Listed below are 12 crystals that contain nitrogen with their mean nearest-neighbour distance, effective electron mass and band gap. The values were calculated in VASP at the r2SCAN+D3(BJ) level.

```json
[
  {"crystal": "H4C4NO", "structure": "C2/c", "mean nearest-neighbour distance (Å)": 1.119, "electron mass (mₑ)": 2.10, "band gap (eV)": 2.63},
  {"crystal": "H4CSN2", "structure": "P2_12_12", "mean nearest-neighbour distance (Å)": 1.141, "electron mass (mₑ)": 1.16, "band gap (eV)": 3.39},
  {"crystal": "H4SeCN2", "structure": "P2_12_12", "mean nearest-neighbour distance (Å)": 1.161, "electron mass (mₑ)": 1.21, "band gap (eV)": 3.00},
  {"crystal": "SiC2N4", "structure": "Pn-3m", "mean nearest-neighbour distance (Å)": 1.269, "electron mass (mₑ)": 1.22, "band gap (eV)": 4.81},
  {"crystal": "AgC2N3", "structure": "Cmcm", "mean nearest-neighbour distance (Å)": 1.334, "electron mass (mₑ)": 0.41, "band gap (eV)": 3.07},
  {"crystal": "AgCNO", "structure": "P2_1/m", "mean nearest-neighbour distance (Å)": 1.425, "electron mass (mₑ)": 1.59, "band gap (eV)": 3.36},
  {"crystal": "Li2C2SN2O", "structure": "Pm", "mean nearest-neighbour distance (Å)": 1.441, "electron mass (mₑ)": 1.61, "band gap (eV)": 4.53},
  {"crystal": "ZnCdC2N4", "structure": "R-3m", "mean nearest-neighbour distance (Å)": 1.489, "electron mass (mₑ)": 0.69, "band gap (eV)": 2.68},
  {"crystal": "AlB2N3", "structure": "Cmc2_1", "mean nearest-neighbour distance (Å)": 1.627, "electron mass (mₑ)": 0.45, "band gap (eV)": 5.51},
  {"crystal": "RbN3", "structure": "P4/mmm", "mean nearest-neighbour distance (Å)": 1.653, "electron mass (mₑ)": 0.63, "band gap (eV)": 4.24},
  {"crystal": "InBAsN", "structure": "Amm2", "mean nearest-neighbour distance (Å)": 1.725, "electron mass (mₑ)": 0.26, "band gap (eV)": 1.28},
  {"crystal": "MgGeN2", "structure": "P3m1", "mean nearest-neighbour distance (Å)": 1.876, "electron mass (mₑ)": 0.17, "band gap (eV)": 0.63}
]
```

No crystal in the table had an effective electron mass above that of H4C4NO, which was 2.10 mₑ, or below that of MgGeN2, which was 0.17 mₑ. In most cases, a larger effective electron mass went with a smaller mean nearest-neighbour distance. One counterexample was Li2C2SN2O, whose effective electron mass of 1.61 mₑ was larger than that of H4CSN2, at 1.16 mₑ. Its mean nearest-neighbour distance, 1.441 Å, was nevertheless larger than the 1.141 Å found for H4CSN2. In the comparison of ZnCdC2N4 with AgC2N3, the tendency was broken as well. The effective electron mass of ZnCdC2N4 was larger than that of AgC2N3 (0.69 mₑ against 0.41 mₑ), but its mean nearest-neighbour distance was larger (1.489 Å against 1.334 Å). The 3 crystals that contain oxygen had a mean effective electron mass of 1.77 mₑ, the others one of 0.69 mₑ.